Each of the 19 crystals that contain copper in the table was calculated with MACE-MPA-0 in MACE, and the columns give the formation energy, mean nearest-neighbour distance, shear modulus and bulk modulus that came out.

```
crystal              formation energy (eV/atom)  mean nearest-neighbour distance (Å)  shear modulus (GPa)  bulk modulus (GPa)
Co3Cu (P4/mmm)                             0.09                                2.478                 85.9              177.94
CoNi3Cu4 (R3m)                             0.04                                2.504                 71.7              164.70
NiCu2Pt (C2/m)                            -0.09                                2.564                 66.7              176.01
AlGaCu2O4 (P-3m1)                         -1.83                                1.899                 64.2              151.20
Al4CuIr (I422)                            -0.47                                2.575                 55.5              152.53
Lu2CuO4 (I4/mmm)                          -2.87                                2.082                 54.8              160.06
NiCu4 (C2/m)                               0.00                                2.531                 53.6              140.71
Al7Co4Cu3 (P3m1)                          -0.10                                2.462                 51.5              128.41
Al8Cu2PtRh (C222)                         -0.48                                2.568                 49.1              140.17
Al7GaCu4 (R3m)                            -0.17                                2.503                 47.7               96.20
ScGaCu2O4 (P-31m)                         -1.96                                1.913                 47.2              132.06
Al4CoCu (C2/m)                            -0.22                                2.578                 40.0              124.80
Cu3Pd3Sn2 (P-6m2)                         -0.28                                2.724                 38.7              113.75
MgCuO2 (P-4m2)                            -1.63                                1.969                 35.3              120.50
CuPtSn2 (Pnnm)                            -0.34                                2.675                 32.9               98.25
Cu2AuPdSn2 (P4/nmm)                       -0.18                                2.691                 22.9               88.07
Cu3AuSn4 (P-3m1)                          -0.07                                2.652                 22.0               71.27
MgCu2GeSe2S2 (C2)                         -0.55                                2.350                 21.6               61.65
GaCuHg2Se3S (Cc)                          -0.34                                2.453                 17.6               47.98
```

Sorted from the highest bulk modulus to the lowest bulk modulus, the list starts with Co3Cu at 177.94 GPa and ends with GaCuHg2Se3S at 47.98 GPa. If you compare two crystals from the table, the one with the higher bulk modulus usually also has the higher shear modulus.

The tendency does not hold for MgCuO2 and Al7GaCu4. The bulk modulus of MgCuO2 is higher, 120.50 GPa compared with 96.20 GPa, but its shear modulus, 35.3 GPa, is lower than that of Al7GaCu4, 47.7 GPa. The 3 crystals that contain nickel have a mean bulk modulus of 160.47 GPa, the others one of 116.55 GPa.